### Calculated density of states near the Fermi level and volume per atom for crystals of space group R-3m that contain ruthenium

The table below lists density of states near the Fermi level and volume per atom for 9 crystals of space group R-3m that contain ruthenium, calculated with PBEsol in CP2K 2026.2. Unlike the other columns, the mean atomic mass is taken from the formula rather than calculated.

```json
[
  {"crystal": "FeRu", "DOS within 0.2 eV of the Fermi level (states/eV per atom)": 1.1, "volume per atom (Å³)": 12.5, "mean atomic mass (u)": 78.46},
  {"crystal": "Ru", "DOS within 0.2 eV of the Fermi level (states/eV per atom)": 0.8, "volume per atom (Å³)": 13.4, "mean atomic mass (u)": 101.07},
  {"crystal": "RhRu", "DOS within 0.2 eV of the Fermi level (states/eV per atom)": 1.0, "volume per atom (Å³)": 13.6, "mean atomic mass (u)": 101.99},
  {"crystal": "NiRuSi4", "DOS within 0.2 eV of the Fermi level (states/eV per atom)": 0.3, "volume per atom (Å³)": 14.0, "mean atomic mass (u)": 45.35},
  {"crystal": "Al3Ru", "DOS within 0.2 eV of the Fermi level (states/eV per atom)": 0.5, "volume per atom (Å³)": 15.3, "mean atomic mass (u)": 45.50},
  {"crystal": "Al4NiRu", "DOS within 0.2 eV of the Fermi level (states/eV per atom)": 0.5, "volume per atom (Å³)": 15.9, "mean atomic mass (u)": 44.62},
  {"crystal": "NiRuGe4", "DOS within 0.2 eV of the Fermi level (states/eV per atom)": 0.5, "volume per atom (Å³)": 16.5, "mean atomic mass (u)": 75.05},
  {"crystal": "NiRuW4", "DOS within 0.2 eV of the Fermi level (states/eV per atom)": 1.0, "volume per atom (Å³)": 16.5, "mean atomic mass (u)": 149.19},
  {"crystal": "Ru3Pb2Se2", "DOS within 0.2 eV of the Fermi level (states/eV per atom)": 1.0, "volume per atom (Å³)": 19.9, "mean atomic mass (u)": 125.08}
]
```

There is no clear link between volume per atom and mean atomic mass in this set. The volume per atom is largest for Ru3Pb2Se2, with 19.9 Å³, and smallest for FeRu, with 12.5 Å³.